# Calculated electron affinity, band gap and ionisation energy of films that contain gallium

Calculations with r2SCAN in GPAW 26.7.0 were carried out for 14 films that contain gallium, and the resulting electron affinity, band gap and ionisation energy are tabulated below. The calculations were performed on structures previously relaxed with PBE.

| crystal | crystal structure | film | electron affinity (eV) | band gap (eV) | ionisation energy (eV) |
|---|---|---|---|---|---|
| Ga5AsP4(100) | Imm2 | 3.9 Å | 3.6 | 2.178 | 5.81 |
| LiGaAsI(11-20) | R3m | 8.3 Å | 3.6 | 1.654 | 5.30 |
| Al3Ga2As2P3(100) | Imm2 | 7.9 Å | 4.1 | 1.637 | 5.74 |
| AlGa2In3As3P3(10-10) | P31m | 18.5 Å | 3.9 | 1.070 | 5.01 |
| Ga4SbAs2P(010) | Cm | 8.2 Å | 3.9 | 1.282 | 5.20 |
| Al4GaP5(100) | I-4 | 4.4 Å | 5.1 | 0.918 | 5.98 |
| Al4GaAs5(100) | Imm2 | 8.1 Å | 4.1 | 1.522 | 5.58 |
| AlGa2N3(010) | Imm2 | 19.1 Å | 3.6 | 2.515 | 6.12 |
| GaCuTe2(110) | I-42d | 6.5 Å | 4.4 | 0.682 | 5.12 |
| AlGa2P2N(100) | Imm2 | 7.3 Å | 4.6 | 0.774 | 5.37 |
| GaP(10-10) | wurtzite | 10.1 Å | 3.8 | 1.763 | 5.53 |
| GaAlP2(11-20) | R3m | 7.8 Å | 4.2 | 1.671 | 5.87 |
| GaInP2(11-20) | P3m1 | 8.1 Å | 3.7 | 1.963 | 5.67 |
| Al2GaAs3(100) | Imm2 | 10.2 Å | 4.3 | 1.144 | 5.49 |

Crystals with a larger band gap are generally found to have a smaller electron affinity, although the trend is not followed in every case. The trend does not hold for GaAlP2(11-20) and AlGa2In3As3P3(10-10): although GaAlP2(11-20) has the larger band gap of the two (1.671 eV against 1.070 eV), its electron affinity of 4.2 eV is larger than the 3.9 eV of AlGa2In3As3P3(10-10). The 8 crystals that contain aluminium have a mean electron affinity of 4.2 eV, whereas the mean for the others is 3.8 eV.